The following table presents calculated values of the maximum atomic spin moments for 11 crystals of space group P-1. The calculations were performed in VASP with PBEsol. Unlike the other columns, the mean atomic mass is not calculated but is determined by the formula alone.

```
crystal     mean atomic mass (u)  max. spin moment of an atom (μB)
LiMn3CrO8                  27.06                              2.70
Na2LiNi3O6                 27.08                              0.74
TiCuF6                     28.18                              0.74
V5O9                       28.48                              1.50
Mn3OF5                     30.64                              4.52
TiV2MoO8                   31.14                              1.23
TiVMo2O8                   34.89                              0.64
CuSnF6                     37.03                              0.74
La2FeCoO6                  48.86                              3.54
Ba2LaRuO6                  61.06                              1.95
CrCoPt2O4                  70.64                              2.58
```

- For the crystals considered here, the maximum atomic spin moment and the mean atomic mass vary largely independently of each other.
- The mean maximum atomic spin moment is 0.87 μB for the 3 crystals that contain titanium and 2.28 μB for those that do not.
- Of the crystals in the table, Mn3OF5 has the largest maximum atomic spin moment (4.52 μB) and TiVMo2O8 the smallest (0.64 μB).